**Surface energy and density of states near the Fermi level computed for films that contain arsenic**

The table lists the surface energy and density of states near the Fermi level of 12 films that contain arsenic, calculated with PBE in GPAW 26.7.0.

\begin{tabular}{lrrrr}
\hline
crystal & crystal structure & film & surface energy (J/m²) & DOS within 0.2 eV of the Fermi level (states/eV per atom) \\
\hline
NbVAsP(100) & Imm2 & 5.0 Å & 2.237 & 0.731 \\
NbMoAs2(010) & P2\_1/m & 6.9 Å & 1.577 & 0.666 \\
AlNi2As(100) & Pmn2\_1 & 7.0 Å & 1.394 & 0.519 \\
GaNi2As(100) & Pmn2\_1 & 6.9 Å & 1.215 & 0.542 \\
CoNiAs2(001) & Pnnm & 12.7 Å & 1.036 & 0.646 \\
Ti2GaAs3(11-20) & P-6m2 & 5.4 Å & 0.855 & 0.497 \\
NiAs2(311) & fluorite & 8.8 Å & 0.795 & 0.523 \\
PdAs2(001) & Pa-3 & 12.2 Å & 0.728 & 0.310 \\
BaNi2As2(001) & C2/m & 4.0 Å & 0.598 & 0.578 \\
CuAsS(010) & Pnma & 7.7 Å & 0.370 & 0.318 \\
Cs2ZrAsP(100) & Immm & 10.4 Å & 0.196 & 0.875 \\
BaYAs(100) & I4/mmm & 8.9 Å & 0.057 & 1.066 \\
\hline
\end{tabular}

The density of states near the Fermi level is highest for BaYAs(100), at 1.066 states/eV per atom, and lowest for PdAs2(001), at 0.310 states/eV per atom. The surface energy does not follow the density of states near the Fermi level in any clear way here.